Mean nearest-neighbour distance, density and minimum optical phonon frequency: values for crystals of three elements

Calculations with PET-MAD-S 1.6 in UPET supplied the mean nearest-neighbour distance, density and minimum optical phonon frequency shown below for 11 crystals of three elements. Unlike the other columns, the mean atomic mass comes from the formula rather than from the calculations.

| crystal | structure | mean nearest-neighbour distance (Å) | density (g/cm³) | min. optical phonon at Γ (cm⁻¹) | mean atomic mass (u) |
|---|---|---|---|---|---|
| TiSi4C5 | I-4m2 | 1.90 | 3.362 | 170.0 | 22.03 |
| Al5As2P3 | C2 | 2.39 | 2.924 | 132.0 | 37.77 |
| Hf3TaC4 | P4/mmm | 2.27 | 13.130 | 98.1 | 95.56 |
| Ga3SbN2 | Cmc2_1 | 2.10 | 6.357 | 73.4 | 59.82 |
| BeInN | Cmce | 1.89 | 5.573 | 44.1 | 45.95 |
| Ca2TeSe | R3m | 2.90 | 3.010 | 35.1 | 71.68 |
| CdHg3S4 | P3m1 | 2.56 | 6.739 | 18.9 | 105.30 |
| LiLaSi3 | I4mm | 2.61 | 4.179 | -75.4 | 46.02 |
| Ag2SeBr6 | Fm-3m | 2.77 | 5.000 | -85.2 | 86.02 |
| Sr4Cl5F3 | P-43m | 2.85 | 3.324 | -97.3 | 48.73 |
| CaHgCl3 | R3c | 2.78 | 4.040 | -101.5 | 69.40 |

The minimum optical phonon frequency and the mean nearest-neighbour distance broadly move in opposite directions: where the former is higher, the latter is usually smaller. Compared with BeInN, Al5As2P3 has the higher minimum optical phonon frequency (132.0 cm⁻¹ against 44.1 cm⁻¹) and yet the larger mean nearest-neighbour distance (2.39 Å against 1.89 Å). Ca2TeSe and Ag2SeBr6 also depart from the tendency: Ca2TeSe has the higher minimum optical phonon frequency (35.1 cm⁻¹ against -85.2 cm⁻¹), yet its mean nearest-neighbour distance of 2.90 Å is larger than the 2.77 Å of Ag2SeBr6. The minimum optical phonon frequency ranges from -101.5 cm⁻¹ for CaHgCl3 to 170.0 cm⁻¹ for TiSi4C5.

An imaginary phonon frequency is listed here as a negative number. Its presence shows that the structure, as given, is not stable.